### A table of band gap and volume per atom for crystals of space group Pm that contain sulfur

The table below lists the band gap and volume per atom of 7 crystals of space group Pm that contain sulfur, all calculated with PBE in VASP 6.6.1.

| crystal | band gap (eV) | volume per atom (Å³) |
|---|---|---|
| TiMoS5 | 0.00 | 23.15 |
| HfMoS5 | 0.00 | 24.23 |
| ZrMoS5 | 0.00 | 24.36 |
| Cd4TeSe2S | 0.24 | 30.36 |
| Mn2ZnCdS4 | 0.54 | 22.58 |
| BaTiSO2 | 1.73 | 18.61 |
| Mg8TeSeS6 | 1.97 | 24.69 |

In this table we could not see any clear relation between the band gap and the volume per atom. The 3 crystals that contain molybdenum have a mean band gap of 0.00 eV, compared with 1.12 eV for the others. We should keep in mind that PBE usually overestimates volumes slightly, and so underestimates densities slightly. Calculations like these do not tell us whether all of these crystals can actually be made, and some of them exist only on paper.